Calculated elastic constant C13, Young's modulus, density and elastic constant C11 of crystals of two elements

For each of 13 crystals of two elements, elastic constant C13, Young's modulus, density and elastic constant C11 are given. These were obtained with LDA, run in CP2K 2026.2.

\begin{tabular}{lrrrr}
\hline
crystal & C13 (GPa) & Young's modulus (GPa) & density (g/cm³) & C11 (GPa) \\
\hline
CuI2 (P4\_2/nmc) & 19 & 19.3 & 5.7 & 39.50 \\
In2Te5 (I4/m) & 11 & 39.9 & 6.3 & 47.69 \\
VI2 (CdI2 type) & 11 & 35.5 & 5.6 & 70.30 \\
VBr2 (CdI2 type) & 15 & 40.8 & 5.0 & 82.18 \\
Y2Se3 (P-3m1) & 59 & 45.8 & 5.5 & 84.73 \\
SbTe (P-3m1) & 31 & 71.8 & 6.7 & 89.58 \\
Y2Se3 (R-3m) & 15 & 45.4 & 5.2 & 94.85 \\
Sb2S3 (R-3m) & 29 & 79.0 & 5.0 & 114.81 \\
Sn3N4 (P6\_3/m) & 72 & 118.1 & 6.2 & 178.47 \\
MoS2 (P6\_3/mmc) & 15 & 118.6 & 5.2 & 251.99 \\
SnC (P6\_3mc) & 50 & 257.1 & 7.1 & 301.09 \\
GaN (P-6m2) & 27 & 121.2 & 5.4 & 432.01 \\
BN (wurtzite) & 57 & 905.4 & 3.6 & 980.00 \\
\hline
\end{tabular}

At 905.4 GPa, the Young's modulus of BN is the highest in the table. The lowest is that of CuI2, at 19.3 GPa. Where the elastic constant C11 is higher, the Young's modulus is usually higher as well. Against this trend, the Young's modulus of VI2 (35.5 GPa) is lower than that of In2Te5 (39.9 GPa), even though the elastic constant C11 of VI2 (70.30 GPa) is higher than that of In2Te5 (47.69 GPa).